## Calculated volume per atom, effective electron mass and minimum direct gap for crystals of space group Cm

Here, 8 crystals of space group Cm are listed with their volume per atom, effective electron mass and minimum direct gap. Each value was computed with PBE in VASP.

| crystal | volume per atom (Å³) | electron mass (mₑ) | minimum direct gap (eV) |
|---|---|---|---|
| ScAlIn4N6 | 14.811 | 0.14 | 0.82 |
| Mg2Cd3TeSe4 | 29.897 | 0.12 | 1.04 |
| GaIn3O6 | 13.273 | 0.17 | 1.10 |
| Al4Ga3As6P | 23.207 | 0.08 | 1.17 |
| Mg3HgSe2S2 | 25.787 | 0.16 | 1.29 |
| Al3Ga4InN8 | 11.822 | 0.20 | 1.74 |
| ScAlInN3 | 13.529 | 0.25 | 1.91 |
| Al5GaN6 | 10.819 | 0.28 | 3.57 |

- When the effective electron mass is larger, the volume per atom is usually smaller.
- One exception can be seen when Mg2Cd3TeSe4 is compared with Al4Ga3As6P. Mg2Cd3TeSe4 has the larger effective electron mass, 0.12 mₑ against 0.08 mₑ. But its volume per atom is larger, 29.897 Å³ against 23.207 Å³.
- The volume per atom ranges from 10.819 Å³ for Al5GaN6 to 29.897 Å³ for Mg2Cd3TeSe4.